### Calculated minimum optical phonon frequency, maximum zone-centre phonon frequency without LO shift and volume per atom for crystals of space group P3m1 that contain germanium

Each row is one of 13 crystals of space group P3m1 that contain germanium, and the columns give the minimum optical phonon frequency, maximum zone-centre phonon frequency without LO shift and volume per atom. The numbers are calculated, using LDA as implemented in GPAW.

| crystal | min. optical phonon at Γ (cm⁻¹) | max. phonon at Γ, no LO shift (cm⁻¹) | volume per atom (Å³) |
|---|---|---|---|
| Si2Ge2SnC | 64 | 740.92 | 17.5 |
| Ge7C | 50 | 645.39 | 19.6 |
| Si5Ge | 82 | 502.63 | 20.1 |
| Si3Ge | 82 | 495.18 | 20.3 |
| SiGe | 57 | 414.90 | 20.9 |
| Si3Ge5 | 56 | 409.08 | 21.2 |
| SiGe3 | 53 | 403.65 | 21.6 |
| SiGe7 | 50 | 399.08 | 21.9 |
| Si2Ge3Sn | 50 | 397.54 | 23.0 |
| Co2NiGe2 | 99 | 362.49 | 12.2 |
| Ge7Sn | 40 | 285.21 | 23.6 |
| Ge3Sn | 38 | 276.36 | 24.9 |
| Ge3Pb | 32 | 253.30 | 26.1 |

As a rough pattern, crystals with a higher minimum optical phonon frequency tend to have a smaller volume per atom, though not every pair follows it. SiGe and Ge7C go against the trend. SiGe has the higher minimum optical phonon frequency of the two (57 cm⁻¹ versus 50 cm⁻¹), but its volume per atom of 20.9 Å³ is larger than the 19.6 Å³ we get for Ge7C. If you scan the volume per atom column, the top value belongs to Ge3Pb with 26.1 Å³ and the bottom value to Co2NiGe2 with 12.2 Å³.

Keep in mind that volumes from LDA are usually slightly smaller than measured ones, which makes the densities slightly too high.